Using MACE-MPA-0 in MACE, we calculated the mean nearest-neighbour distance and density of 8 crystals of two elements, and the results are collected in the table below.

```
crystal   structure  mean nearest-neighbour distance (Å)  density (g/cm³)
SiGe7          Amm2                                2.440            4.862
Mg3Sn    Cu3Au type                                3.168            3.540
AlCo3         P-6m2                                2.463            7.237
Ni2Pt     CdI2 type                                2.528           13.442
ZrH        P4_2/mmc                                2.046            5.863
Si7Ge5         P3m1                                2.397            3.583
GaPd3    Cu3Au type                                2.789           10.530
SiGe           Pmma                                2.394            3.856
```

The mean nearest-neighbour distance and the density show no clear relation to each other here. For mean nearest-neighbour distance, Mg3Sn sits at the upper end of the table with 3.168 Å and ZrH at the lower end with 2.046 Å.